Here are lattice parameter a, Fermi velocity and density for 9 crystals of the Cu3Au type. All values come from MS2 calculations run in VASP 6.6.1.

| crystal | a (Å) | mean Fermi velocity (×10⁵ m/s) | density (g/cm³) |
|---|---|---|---|
| Ni3P | 3.44 | 2.188 | 8.4 |
| MnNi3 | 3.52 | 4.552 | 8.8 |
| TaAg3 | 4.10 | 2.220 | 12.2 |
| TaCo3 | 3.59 | 3.200 | 12.9 |
| Cu3Pt | 3.65 | 4.951 | 13.1 |
| TaRu3 | 3.86 | 4.985 | 13.9 |
| Pt3Sn | 3.99 | 3.219 | 18.4 |
| Ir3Mo | 3.85 | 4.730 | 19.6 |
| TaIr3 | 3.88 | 6.462 | 21.6 |

In most cases the crystal with the higher density also has the higher Fermi velocity. TaCo3 and MnNi3 don't fit this. The density of TaCo3 is higher (12.9 g/cm³ vs. 8.8 g/cm³), but its Fermi velocity of 3.200 ×10⁵ m/s is lower than the 4.552 ×10⁵ m/s of MnNi3.